The calculated elastic constant C13 and bulk modulus of a set of crystals of space group P-4m2 that contain carbon

Using PET-MAD-S 1.6 in UPET, we calculated the elastic constant C13 and bulk modulus of 13 crystals of space group P-4m2 that contain carbon, and the results are collected in the table below.

| crystal | C13 (GPa) | bulk modulus (GPa) |
|---|---|---|
| GeSn2C | 61.4 | 79.8 |
| HfSiC2 | 140.8 | 170.3 |
| Ca3Hf3Si2C2 | 40.5 | 97.1 |
| Ca3Hf3Ge2C2 | 44.1 | 93.6 |
| WSiC2 | 171.5 | 223.3 |
| ZrSiC2 | 140.9 | 170.2 |
| HfSnC2 | 116.6 | 143.8 |
| TiSiC2 | 142.1 | 189.5 |
| Pb3C | 33.9 | 42.0 |
| TiVC2 | 157.6 | 199.1 |
| SiGeC6 | 152.9 | 284.1 |
| Ge3C | 72.0 | 103.3 |
| Si3C | 98.8 | 126.4 |

SiGeC6 has the highest bulk modulus in the table, 284.1 GPa, and Pb3C the lowest bulk modulus, 42.0 GPa. On the whole, crystals with a higher elastic constant C13 also have a higher bulk modulus, though the rule is not strict. The comparison of GeSn2C with Ca3Hf3Si2C2 goes against the trend. With 61.4 GPa to 40.5 GPa, GeSn2C has the higher elastic constant C13, but with 79.8 GPa to 97.1 GPa, its bulk modulus is the lower of the two. The 7 crystals that contain silicon have a mean bulk modulus of 180.1 GPa, against 110.3 GPa for the rest. Swapping one element for those below it in its group does not change the bulk modulus in one direction: TiSiC2 189.5 GPa, ZrSiC2 170.2 GPa, HfSiC2 170.3 GPa.